**The minimum optical phonon frequency, mean nearest-neighbour distance and density of crystals that contain titanium**

For 7 crystals that contain titanium, the table gives the minimum optical phonon frequency, mean nearest-neighbour distance and density as calculated with RPBE in the unnamed plane-wave code.

```json
[
  {"crystal": "ZrTiH2", "structure": "Pmmm", "min. optical phonon at Γ (cm⁻¹)": 160.24, "mean nearest-neighbour distance (Å)": 1.942, "density (g/cm³)": 4.96},
  {"crystal": "BaTiO3", "structure": "R3m", "min. optical phonon at Γ (cm⁻¹)": 136.61, "mean nearest-neighbour distance (Å)": 2.048, "density (g/cm³)": 5.53},
  {"crystal": "TiAlCu2", "structure": "P4/mmm", "min. optical phonon at Γ (cm⁻¹)": 118.19, "mean nearest-neighbour distance (Å)": 2.686, "density (g/cm³)": 5.80},
  {"crystal": "TiAlRh2", "structure": "P4/mmm", "min. optical phonon at Γ (cm⁻¹)": 102.94, "mean nearest-neighbour distance (Å)": 2.666, "density (g/cm³)": 7.98},
  {"crystal": "TiAlIr2", "structure": "P4/mmm", "min. optical phonon at Γ (cm⁻¹)": 88.38, "mean nearest-neighbour distance (Å)": 2.693, "density (g/cm³)": 12.90},
  {"crystal": "BaHfTiSnO6", "structure": "F-43m", "min. optical phonon at Γ (cm⁻¹)": -137.22, "mean nearest-neighbour distance (Å)": 2.194, "density (g/cm³)": 6.91},
  {"crystal": "BaCaHfTiO6", "structure": "F-43m", "min. optical phonon at Γ (cm⁻¹)": -145.88, "mean nearest-neighbour distance (Å)": 2.183, "density (g/cm³)": 6.06}
]
```

On the whole, the density falls as the minimum optical phonon frequency rises, though not in every case. A counterexample is TiAlRh2, whose minimum optical phonon frequency of 102.94 cm⁻¹ is higher than the -145.88 cm⁻¹ of BaCaHfTiO6, while its density, 7.98 g/cm³, is higher than the 6.06 g/cm³ found for BaCaHfTiO6. For the 3 crystals that contain oxygen, the minimum optical phonon frequency averages -48.83 cm⁻¹. The remaining crystals average 117.44 cm⁻¹.

Imaginary phonon frequencies are listed in the table as negative values. Where they occur, the structure is not stable in the given form.